Calculated formation energies of crystals of two elements

The table lists the formation energies of 7 crystals of two elements, calculated with r2SCAN+rVV10 in the unnamed plane-wave code. No calculation is needed for the mean atomic mass, which follows from the formula.

```
crystal  structure  formation energy (eV/atom)  mean atomic mass (u)
W5Ge3       I4/mcm                        0.20                 142.1
CsH      rock salt                       -0.29                  67.0
V2O5        P2_1/m                       -2.49                  26.0
SiC      rock salt                        0.48                  20.0
AuAl2     fluorite                       -0.46                  83.6
RhAl     CsCl type                       -1.15                  64.9
BeS      rock salt                       -0.64                  20.5
```

The formation energy of SiC, 0.48 eV/atom, is the highest in the table, and that of V2O5, -2.49 eV/atom, is the lowest. Across these crystals, the formation energy gives no clear indication of the mean atomic mass.